## Comparison of crystals that contain bismuth by calculated Young's modulus and elastic constant C11

The table collects the calculated Young's modulus and elastic constant C11 of 17 crystals that contain bismuth, obtained with PET-OMAD-S as implemented in UPET.

<table>
<tr><th>crystal</th><th>structure</th><th>Young's modulus (GPa)</th><th>C11 (GPa)</th></tr>
<tr><td>Pb2Bi</td><td>P6_3/mmc</td><td>11.54</td><td>56.13</td></tr>
<tr><td>LiPd2Bi</td><td>Heusler</td><td>39.79</td><td>101.97</td></tr>
<tr><td>AlInBi2</td><td>R-3m</td><td>43.09</td><td>72.25</td></tr>
<tr><td>AlGa3Bi4</td><td>R3m</td><td>44.39</td><td>67.05</td></tr>
<tr><td>Bi4S3</td><td>R-3m</td><td>44.84</td><td>69.41</td></tr>
<tr><td>AlGa3Bi4</td><td>P-43m</td><td>45.47</td><td>54.30</td></tr>
<tr><td>CaCd2BiAs</td><td>P3m1</td><td>46.31</td><td>75.02</td></tr>
<tr><td>ZnBi2S4</td><td>I-42d</td><td>54.81</td><td>97.36</td></tr>
<tr><td>BeGeBi2</td><td>P3m1</td><td>55.11</td><td>75.80</td></tr>
<tr><td>Nb2BiSbS4</td><td>P-3m1</td><td>65.24</td><td>139.30</td></tr>
<tr><td>Al6BiSb5</td><td>P-4m2</td><td>71.18</td><td>92.09</td></tr>
<tr><td>Cu2BiSb</td><td>P-6m2</td><td>84.18</td><td>118.29</td></tr>
<tr><td>PtBi</td><td>NiAs type</td><td>85.48</td><td>144.12</td></tr>
<tr><td>BiPO4</td><td>I4_1/a</td><td>102.37</td><td>215.51</td></tr>
<tr><td>VBi2PO8</td><td>I-4</td><td>117.08</td><td>200.34</td></tr>
<tr><td>In2Pt8Bi</td><td>P4/mmm</td><td>135.99</td><td>228.48</td></tr>
<tr><td>Nb6BiSb</td><td>Pm-3</td><td>193.39</td><td>285.66</td></tr>
</table>

In most cases, the elastic constant C11 is higher where the Young's modulus is higher. Counter to the trend, AlGa3Bi4 (P-43m) shows an elastic constant C11 of 54.30 GPa, which is lower than the 101.97 GPa found for LiPd2Bi, even though AlGa3Bi4 (P-43m) has the higher Young's modulus (45.47 GPa against 39.79 GPa). Values of the Young's modulus range from 11.54 GPa for Pb2Bi to 193.39 GPa for Nb6BiSb.